**Films that contain vanadium and their calculated mean nearest-neighbour distance and surface energy**

We used Quantum ESPRESSO with PBE to calculate the mean nearest-neighbour distance and surface energy of 12 films that contain vanadium, and the table summarizes what came out.

```
crystal	crystal structure	film	mean nearest-neighbour distance (Å)	surface energy (J/m²)
Sr2VO4(001)	I4/mmm	19.2 Å	2.1197	0.6
Zr3Ti2VC6(010)	C2/m	9.6 Å	2.0828	3.1
VB(001)	Cmcm	4.5 Å	1.9652	3.9
VWO4(010)	Cmmm	13.7 Å	1.9488	0.7
V2B3(001)	Cmcm	8.9 Å	1.9263	3.6
VB2(11-20)	P6/mmm	9.0 Å	1.9002	3.1
TiVO4(100)	I-4m2	5.7 Å	1.8471	0.5
VInO4(010)	P2/c	17.2 Å	1.8308	0.4
CaV2O6(110)	C2/m	13.8 Å	1.7704	0.4
TaVO5(010)	P2_1/m	3.7 Å	1.7646	0.4
MgV2O6(010)	C2/m	5.2 Å	1.7348	0.3
NbVO5(100)	Pmn2_1	5.6 Å	1.7336	0.4
```

The surface energy tends to follow the mean nearest-neighbour distance, being higher for most crystals whose mean nearest-neighbour distance is larger. Sr2VO4(001) and V2B3(001) run against this tendency. Although the mean nearest-neighbour distance of Sr2VO4(001) is larger, 2.1197 Å as against 1.9263 Å, its surface energy (0.6 J/m²) is lower than that of V2B3(001) (3.6 J/m²). Of all the crystals listed, VB(001) has the highest surface energy (3.9 J/m²) and MgV2O6(010) the lowest (0.3 J/m²). Taken as a group, the 8 crystals that contain oxygen average 0.5 J/m² in surface energy, against 3.4 J/m² for all other entries.